**Calculated lattice parameter a and density of crystals with the fcc structure**

The values in the table are not measured but calculated: lattice parameter a and density for 6 crystals with the fcc structure, obtained with PBEsol+D3 in VASP 6.6.1.

| crystal | a (Å) | density (g/cm³) |
|---|---|---|
| Al | 3.992 | 2.8 |
| Cu | 3.516 | 9.7 |
| Ni | 3.429 | 9.7 |
| Ag | 3.999 | 11.2 |
| Au | 4.041 | 19.8 |
| Pb | 4.887 | 11.8 |

Of the crystals in the table, Pb has the largest lattice parameter a, 4.887 Å, and Ni the smallest, 3.429 Å. If we order the crystals by density, the lattice parameter a mostly increases along the list as well. Check Ni and Al for yourself. Ni has the higher density (9.7 g/cm³, against 2.8 g/cm³ for Al), yet its lattice parameter a (3.429 Å) is smaller than that of Al (3.992 Å).